Table of density of states near the Fermi level and maximum atomic spin moment: point defects in crystals that contain iron

Listed below are 9 point defects in crystals that contain iron with their density of states near the Fermi level and maximum atomic spin moment. All values were calculated with PBE, using GPAW 26.7.0. Crystal structures were relaxed with PBEsol before these calculations.

| crystal | crystal structure | defect | DOS within 0.4 eV of the Fermi level (states/eV per atom) | max. spin moment of an atom (μB) |
|---|---|---|---|---|
| AlFeCu3Pd3 | P-4m2 | 16.7% Ga | 0.61 | 2.99 |
| Fe3PdN | Pm-3m | 25% O | 0.87 | 2.59 |
| GaFe6Bi | P-6m2 | Cu-doped, cell of 24 atoms | 0.78 | 2.23 |
| Fe | bcc | Ru-doped, cell of 32 atoms | 0.94 | 2.22 |
| Fe2P | P-62m | 16.7% Ni | 0.76 | 2.05 |
| Fe2B | I4/mcm | S-doped, cell of 24 atoms | 0.86 | 1.82 |
| AlInFe6C2 | Fm-3m | 8.33% Hf | 0.96 | 1.70 |
| Mn3Fe3Si2 | P-6m2 | 16.7% Ga | 1.05 | 1.49 |
| TaFe2 | P6_3/mmc | 12.5% Zn | 1.07 | 1.35 |

At the top of the range in density of states near the Fermi level stands TaFe2 with 12.5% Zn, with 1.07 states/eV per atom. At the bottom stands AlFeCu3Pd3 with 16.7% Ga, with 0.61 states/eV per atom. A larger maximum atomic spin moment tends to go with a lower density of states near the Fermi level, though not in every case. Fe3PdN with 25% O and Fe2P with 16.7% Ni are an exception. The maximum atomic spin moment of Fe3PdN with 25% O, 2.59 μB, exceeds that of Fe2P with 16.7% Ni, 2.05 μB, yet the density of states near the Fermi level of Fe3PdN with 25% O is higher: 0.87 states/eV per atom against 0.76 states/eV per atom.